Computed mean nearest-neighbour distance, surface energy and ionisation energy of films that contain antimony

Below are the mean nearest-neighbour distance, surface energy and ionisation energy of 8 films that contain antimony. Every value was computed with PBEsol using VASP.

```
crystal	crystal structure	film	mean nearest-neighbour distance (Å)	surface energy (J/m²)	ionisation energy (eV)
Ga5Sb2As2P(11-20)	R3m	6.2 Å	2.4578	0.618	4.91
In3SbAsP(010)	Imm2	6.5 Å	2.6275	0.557	4.70
ZnSnSb2(110)	I-42d	8.9 Å	2.6694	0.540	4.51
Bi2Sb2Te3Se3(010)	C2/m	6.3 Å	2.7394	0.522	4.81
AlIn2Sb3(100)	I-4m2	9.1 Å	2.7436	0.494	4.65
AlIn4Sb5(11-20)	R3m	6.8 Å	2.7770	0.485	4.68
In5BiSb4(100)	Imm2	7.0 Å	2.8328	0.437	4.51
InSb(11-20)	wurtzite	9.2 Å	2.8028	0.382	4.79
```

The mean nearest-neighbour distance is largest for In5BiSb4(100) and smallest for Ga5Sb2As2P(11-20), at 2.8328 Å and 2.4578 Å respectively. The surface energy and the mean nearest-neighbour distance run roughly against each other in this table, in that a higher surface energy usually comes with a smaller mean nearest-neighbour distance. Comparing In5BiSb4(100) and InSb(11-20) shows an exception. The surface energy is higher for In5BiSb4(100) (0.437 J/m²) than for InSb(11-20) (0.382 J/m²). The mean nearest-neighbour distance, however, is larger for In5BiSb4(100) (2.8328 Å) than for InSb(11-20) (2.8028 Å).